The values below are calculated with optB88-vdW in VASP 6.6.1 and cover the bulk modulus, longitudinal speed of sound and density of states near the Fermi level of 6 crystals that contain nitrogen.

| crystal | bulk modulus (GPa) | longitudinal speed of sound (km/s) | DOS within 0.2 eV of the Fermi level (states/eV per atom) |
|---|---|---|---|
| InN (rock salt) | 161.21 | 5.9 | 0.020 |
| V2CN (P-6m2) | 256.69 | 8.7 | 0.589 |
| TiN (rock salt) | 283.21 | 10.0 | 0.434 |
| ScN (rock salt) | 207.14 | 9.9 | 0.018 |
| ZrN (rock salt) | 255.05 | 7.9 | 0.344 |
| HfN (rock salt) | 277.30 | 5.9 | 0.314 |

Of all crystals listed, TiN shows the highest bulk modulus, at 283.21 GPa, while InN shows the lowest, at 161.21 GPa. The bulk modulus and the density of states near the Fermi level follow a common tendency, with a higher bulk modulus generally going with a higher density of states near the Fermi level.

The tendency does not hold for TiN and V2CN. With a bulk modulus of 283.21 GPa, TiN exceeds V2CN (256.69 GPa) in this respect, but its density of states near the Fermi level of 0.434 states/eV per atom is lower than that of V2CN, which is 0.589 states/eV per atom. Moving one element down its group gives the series TiN 283.21 GPa, ZrN 255.05 GPa, HfN 277.30 GPa, but the bulk modulus does not change in one direction.